### Crystals of four elements: effective hole mass and band gap

We used VASP with revPBE to calculate the effective hole mass and band gap of 8 crystals of four elements. The table shows the values. We took the structures from earlier relaxations with PBE. The mean atomic mass needs no calculation. It follows from the formula.

```
crystal       structure  hole mass (mₑ)  band gap (eV)  mean atomic mass (u)
LaTaPb2O6          C2/m           0.919          2.094                  83.0
Zn3Be2Te3S2          Cm           0.289          0.583                  66.1
Al3Ga2BN6          P3m1           0.780          2.854                  26.3
Ba3SrNb2O9     P6_3/mmc           2.462          3.412                  55.3
Ba2TiSnO6        P4/mmm           1.113          2.205                  53.7
Zn3Be2Te3Se2        R3m           0.288          0.901                  75.5
Y2Al3BN6           P3m1           1.116          2.004                  29.5
AlIn2As2P          P3m1           0.103          0.445                  72.9
```

At 2.462 mₑ, the effective hole mass of Ba3SrNb2O9 is the largest in the set. The effective hole mass of AlIn2As2P is the smallest, at 0.103 mₑ. There is a tendency for the effective hole mass to increase with the band gap. Al3Ga2BN6 and Y2Al3BN6 go against this tendency. The band gap of Al3Ga2BN6 is larger (2.854 eV against 2.004 eV), yet its effective hole mass is smaller (0.780 mₑ against 1.116 mₑ). Crystals that contain oxygen (3 of them) have a mean effective hole mass of 1.498 mₑ, compared with 0.515 mₑ for the others.

Measured band gaps are usually larger than those calculated with revPBE.